**Results for crystals of the CdI2 type: lattice parameter c, basal-plane product of resistivity and mean free path and c-axis Drude plasma energy**

This table collects our PBEsol results for the lattice parameter c, basal-plane product of resistivity and mean free path and c-axis Drude plasma energy of 14 crystals of the CdI2 type. We run all calculations in VASP.

| crystal | c (Å) | basal-plane product of resistivity and mean free path (×10⁻¹⁶ Ω m²) | c-axis Drude plasma energy (eV) |
|---|---|---|---|
| NbRe2 | 2.73 | 5.414 | 8.2 |
| TaW2 | 2.77 | 8.633 | 7.4 |
| Cu2Pt | 6.28 | 7.143 | 6.3 |
| Cu2Rh | 6.26 | 6.777 | 6.2 |
| Cu2Ir | 6.28 | 7.511 | 6.0 |
| TiW2 | 2.75 | 6.438 | 5.9 |
| Co2Cu | 6.11 | 6.432 | 5.8 |
| FeCo2 | 6.07 | 5.723 | 5.8 |
| Ti2O | 4.73 | 22.405 | 4.7 |
| Ta2Ge | 5.68 | 16.289 | 4.1 |
| Nb2B | 4.98 | 8.437 | 3.7 |
| NbTe2 | 6.68 | 12.691 | 2.8 |
| Ti2C | 4.88 | 11.616 | 2.5 |
| Li2F | 5.02 | 13.895 | 1.4 |

The lattice parameter c is largest for NbTe2, at 6.68 Å, and smallest for NbRe2, at 2.73 Å. In this table, c-axis Drude plasma energy and lattice parameter c show no clear relation.

Averaged over the 4 crystals that contain copper, the lattice parameter c is 6.23 Å, against 4.63 Å for the remaining crystals. With almost equal c-axis Drude plasma energy, 5.9 eV for TiW2 and 5.8 eV for FeCo2, the two crystals still differ clearly in lattice parameter c (2.75 Å and 6.07 Å).